# Films that contain cadmium: surface energy and mean nearest-neighbour distance

We begin with a table of 8 films that contain cadmium and their surface energy and mean nearest-neighbour distance. The values come from calculations with PET-OMAD-S+D3(BJ), carried out in UPET.

| crystal | crystal structure | film | surface energy (J/m²) | mean nearest-neighbour distance (Å) |
|---|---|---|---|---|
| MgZnCd2S4(010) | Cm | 8.0 Å | 0.6 | 2.3551 |
| ZnCdHgS3(010) | Imm2 | 5.9 Å | 0.7 | 2.3826 |
| ZnCdSe2(11-20) | R3m | 4.1 Å | 0.5 | 2.4165 |
| CdS(10-10) | wurtzite | 7.2 Å | 0.6 | 2.4421 |
| ZnCd3Se4(010) | Cm | 8.4 Å | 0.5 | 2.4900 |
| CdPbTeSe(11-20) | P3m1 | 11.6 Å | 0.4 | 2.7111 |
| MgCdTe2(110) | I-42d | 11.4 Å | 0.5 | 2.7372 |
| CdTe(110) | zinc blende | 9.2 Å | 0.5 | 2.7498 |

The mean nearest-neighbour distance and the surface energy tend to move in opposite directions: where the mean nearest-neighbour distance is larger, the surface energy is mostly lower. We should not read too much into this tendency. For CdTe(110) the mean nearest-neighbour distance is 2.7498 Å and for CdPbTeSe(11-20) it is 2.7111 Å, so CdTe(110) has the larger mean nearest-neighbour distance. Its surface energy, however, is higher, at 0.5 J/m² against 0.4 J/m².